**Memo on formation energy, volume per atom and maximum atomic spin moment of crystals that contain calcium**

This memo covers 9 crystals that contain calcium. For each one the table gives the formation energy, volume per atom and maximum atomic spin moment, calculated with PBE+U in VASP 6.6.1.

```
crystal	structure	formation energy (eV/atom)	volume per atom (Å³)	max. spin moment of an atom (μB)
Sr3CaCr4O12	Pm	-2.592	11.50	2.06
CaMn2SnO6	Amm2	-2.096	11.60	3.76
Ca3MnFe2O8	P2_1	-2.488	12.04	4.24
Ca3MnCr2O8	P2_1	-2.639	12.08	3.23
Ca6MnFe3O12	C2	-2.595	12.24	4.23
Ca2VWO6	P2_1/c	-2.836	12.27	2.56
Ca3MnPtO6	R-3c	-2.499	12.71	4.57
CaTaCrO5	C2/c	-2.976	13.73	2.87
Na2CaNiF7	Ima2	-2.933	14.90	2.34
```

The data show an inverse link between volume per atom and formation energy, although some crystals may not follow it. Not every crystal fits. Compared with Ca3MnCr2O8, Ca3MnPtO6 has a larger volume per atom (12.71 Å³ versus 12.08 Å³) but a higher formation energy (-2.499 eV/atom versus -2.639 eV/atom). CaMn2SnO6 has the highest formation energy in the table, at -2.096 eV/atom, and CaTaCrO5 the lowest formation energy, at -2.976 eV/atom. I split the table into the 5 crystals that contain manganese and the remainder. The mean formation energy is -2.463 eV/atom in the first group and -2.834 eV/atom in the second.